**Table of maximum shift of a host atom, defect formation energy and outward shift of the neighbours for point defects in crystals that contain silicon**

Table below has 17 point defects in crystals that contain silicon. Columns: maximum shift of a host atom, defect formation energy and outward shift of the neighbours. All values calculated with MACE-MPA-0 in MACE.

| crystal | crystal structure | defect | max. shift of a host atom (Å) | defect formation energy (eV) | mean outward shift of neighbours (Å) |
|---|---|---|---|---|---|
| CeCo2Si2 | I4/mmm | Ce vacancy, cell of 24 atoms | 0.0 | 4.3 | 0.0 |
| WMoSi4 | Pmmn | Mo vacancy, cell of 23 atoms | 0.0 | 3.4 | 0.0 |
| MnPd5Si | P4/mmm | Mn-on-Si antisite, cell of 28 atoms | 0.1 | 2.8 | 0.1 |
| Pt2SiGe | P4mm | Si-on-Ge antisite, cell of 32 atoms | 0.1 | -0.6 | -0.1 |
| NbSi2 | P6_222 | Nb-on-Si antisite, cell of 27 atoms | 0.1 | 0.8 | 0.0 |
| Si5Ge2Sn | R3m | Ge-on-Sn antisite, cell of 32 atoms | 0.1 | -0.5 | -0.1 |
| Si9Sn | R3m | Sn-on-Si antisite (site 9 of 9), cell of 30 atoms | 0.2 | -0.2 | 0.2 |
| Si3GeO8 | Pmmm | Si vacancy (site 3 of 3), cell of 35 atoms | 0.2 | 13.2 | 0.1 |
| HfTiSi4 | Amm2 | Hf vacancy, cell of 29 atoms | 0.2 | 3.5 | -0.1 |
| Si11Ge | Cm | Si vacancy (site 9 of 11), cell of 35 atoms | 0.3 | 2.7 | -0.2 |
| Si3Ge5 | P3m1 | Si vacancy (site 3 of 3), cell of 31 atoms | 0.3 | 2.0 | -0.2 |
| Si7Ge | P-43m | Si vacancy (next to 4 Si), cell of 31 atoms | 0.3 | 2.6 | -0.3 |
| Zn2SiO4 | I-42d | Si vacancy, cell of 27 atoms | 0.3 | 14.2 | 0.2 |
| Si5C | C2/m | Si vacancy (site 3 of 5), cell of 23 atoms | 0.4 | 1.9 | 0.3 |
| SnSiO4 | Cmmm | Si vacancy, +1.5% biaxial strain in the (010) plane, cell of 23 atoms | 0.4 | 12.5 | 0.2 |
| SiGe2 | P3m1 | Si vacancy (site 1 of 2), cell of 23 atoms | 0.5 | 1.9 | -0.3 |
| Si5Ge2SnC4 | Cm | Si vacancy (site 1 of 5), cell of 23 atoms | 0.9 | 2.3 | 0.8 |

The defect formation energy of the Si vacancy in Zn2SiO4 is the highest here, 14.2 eV. That of the Si-on-Ge antisite in Pt2SiGe is the lowest, -0.6 eV. No clear link between outward shift of the neighbours and defect formation energy in this table. The 3 crystals that contain oxygen average 13.3 eV in defect formation energy. The others average 1.9 eV.